# Calculated net spin moment per atom and Fermi velocity of crystals that contain manganese

Below are the net spin moment per atom and Fermi velocity of 9 crystals that contain manganese, all calculated in GPAW 26.7.0 at the RPBE level. The geometries come from an earlier relaxation with PBE.

```
crystal,net moment per atom (μB),mean Fermi velocity (×10⁵ m/s)
Mn2CdHg (Heusler),0.000,4.265
MnWSb2 (P-3m1),0.798,1.757
MnNi2Sn (Heusler),1.030,4.616
MnGaNi2 (Heusler),1.041,4.296
MnNi3 (Cu3Au type),1.194,2.670
MnCo2Si (Heusler),1.250,5.052
MnSb (NiAs type),1.590,4.379
MnFePt2 (I-4m2),1.844,3.243
MnFeNi2 (I-4m2),1.846,3.067
```

Sorting by net spin moment per atom gives no clear order in Fermi velocity.